### Crystals that contain silicon and their calculated Grüneisen parameter and transverse speed of sound

We calculate the Grüneisen parameter and transverse speed of sound of 10 crystals that contain silicon with PET-OMAD-S, using UPET 0.3.1, and collect the values in the table below.

```json
[
  {"crystal": "Pd2Si", "structure": "antifluorite", "Grüneisen parameter at 300 K": 2.074, "transverse speed of sound (km/s)": 1.98},
  {"crystal": "ScHfNi4Si4", "structure": "Cmmm", "Grüneisen parameter at 300 K": 1.906, "transverse speed of sound (km/s)": 3.00},
  {"crystal": "ZrNiSi", "structure": "Pnma", "Grüneisen parameter at 300 K": 1.625, "transverse speed of sound (km/s)": 3.74},
  {"crystal": "Co3NiSi8", "structure": "Pm-3m", "Grüneisen parameter at 300 K": 1.597, "transverse speed of sound (km/s)": 4.02},
  {"crystal": "FeSi", "structure": "P2_13", "Grüneisen parameter at 300 K": 1.554, "transverse speed of sound (km/s)": 4.43},
  {"crystal": "Hf4Si3GeS4", "structure": "I-42m", "Grüneisen parameter at 300 K": 1.387, "transverse speed of sound (km/s)": 3.16},
  {"crystal": "Ba3Al3Si2GeH3", "structure": "R3", "Grüneisen parameter at 300 K": 1.255, "transverse speed of sound (km/s)": 2.94},
  {"crystal": "SiC7", "structure": "P-43m", "Grüneisen parameter at 300 K": 0.865, "transverse speed of sound (km/s)": 9.51},
  {"crystal": "Cu2HgSiTe4", "structure": "I-42m", "Grüneisen parameter at 300 K": 0.796, "transverse speed of sound (km/s)": 1.71},
  {"crystal": "Si5Sn", "structure": "I-4m2", "Grüneisen parameter at 300 K": 0.316, "transverse speed of sound (km/s)": 3.41}
]
```

Pd2Si has the largest Grüneisen parameter in the table, 2.074, and Si5Sn has the smallest, 0.316. Comparing the Grüneisen parameter with the transverse speed of sound, we see no consistent pattern in this table. Of the crystals in the table, 3 contain nickel. Their mean Grüneisen parameter is 1.709, that of the others 1.178.